The table below lists the density of states near the Fermi level and lattice parameter a of 6 crystals of space group P6_3mc that contain selenium, calculated with r2SCAN+D3(BJ) in VASP. The mean atomic mass follows from the formula, so it is not a calculated result.

| crystal | DOS within 0.2 eV of the Fermi level (states/eV per atom) | mean atomic mass (u) | a (Å) |
|---|---|---|---|
| TiSe2 | 0.26 | 68.60 | 3.536 |
| NiSe2 | 0.42 | 72.21 | 3.518 |
| NaGaTeSe | 0.95 | 74.82 | 3.695 |
| SnTeSe | 0.50 | 108.43 | 3.992 |
| ReTeSe | 0.86 | 130.93 | 3.543 |
| PtTeSe | 0.55 | 133.88 | 3.751 |

Among these crystals, SnTeSe has the largest lattice parameter a, at 3.992 Å, and NiSe2 the smallest, at 3.518 Å. In general, the mean atomic mass tends to be higher where the lattice parameter a is larger, though not in every case. For TiSe2 (lattice parameter a 3.536 Å, mean atomic mass 68.60 u) and NiSe2 (lattice parameter a 3.518 Å, mean atomic mass 72.21 u), the tendency fails: the larger lattice parameter a belongs to TiSe2, yet its mean atomic mass is lower. Although their lattice parameters a are close (3.536 Å for TiSe2, 3.543 Å for ReTeSe), the mean atomic masses of TiSe2 and ReTeSe differ clearly: 68.60 u against 130.93 u.